The formation energy, minimum direct gap and lattice parameter a given here for 7 crystals of space group R3m that contain nitrogen came from SCAN calculations run in VASP.

| crystal | formation energy (eV/atom) | minimum direct gap (eV) | a (Å) |
|---|---|---|---|
| InBN2 | 0.028 | 1.133 | 3.070 |
| AlBAsN | -0.715 | 1.077 | 3.244 |
| MgGeN2 | -0.529 | 0.503 | 3.204 |
| GaBN2 | -0.589 | 3.709 | 2.889 |
| ScBN2 | -0.830 | 2.962 | 3.008 |
| MgSiN2 | -1.056 | 2.109 | 3.069 |
| AlBN2 | -1.164 | 4.587 | 2.849 |

In most pairs of crystals, the one with the larger minimum direct gap had the smaller lattice parameter a. An example that did not follow was AlBAsN against MgGeN2. The minimum direct gap was 1.077 eV for AlBAsN and 0.503 eV for MgGeN2, yet the lattice parameter a of AlBAsN (3.244 Å) was larger than that of MgGeN2 (3.204 Å). The series AlBN2 2.849 Å, GaBN2 2.889 Å, InBN2 3.070 Å differed in only one element, taken from successive rows of one group, and its lattice parameter a increased step by step.